Crystals of space group P3m1 that contain tin and their densities of states near the Fermi level

We calculated the densities of states near the Fermi level of 11 crystals of space group P3m1 that contain tin with PBE, using PySCF 2.15.1, and the results are listed below. We list the mean atomic mass for reference. It is obtained from the formula alone.

| crystal | mean atomic mass (u) | DOS within 0.2 eV of the Fermi level (states/eV per atom) |
|---|---|---|
| InAgAu2Sn | 147 | 0.331 |
| Ge3Sn | 84 | 0.177 |
| SnGeSiC | 58 | 0.052 |
| Si3GeSnC3 | 39 | 0.142 |
| GeSn2Pb | 129 | 0.223 |
| SnPbBi2 | 186 | 0.284 |
| SiGe4Sn3 | 84 | 0.175 |
| Si3Ge4Sn | 62 | 0.079 |
| GeSn2Pb3 | 155 | 0.191 |
| SiSn2C | 69 | 0.140 |
| NbSnPbC | 108 | 0.643 |

The highest density of states near the Fermi level in the table belongs to NbSnPbC (0.643 states/eV per atom). The lowest density of states near the Fermi level belongs to SnGeSiC (0.052 states/eV per atom). Crystals with a higher density of states near the Fermi level tend to have a higher mean atomic mass as well, though not in every case. Compare NbSnPbC with GeSn2Pb3: NbSnPbC has a higher density of states near the Fermi level (0.643 states/eV per atom versus 0.191 states/eV per atom), and still its mean atomic mass of 108 u is lower than the 155 u of GeSn2Pb3. The 7 crystals that contain germanium have a mean density of states near the Fermi level of 0.148 states/eV per atom. For the others the mean is 0.350 states/eV per atom.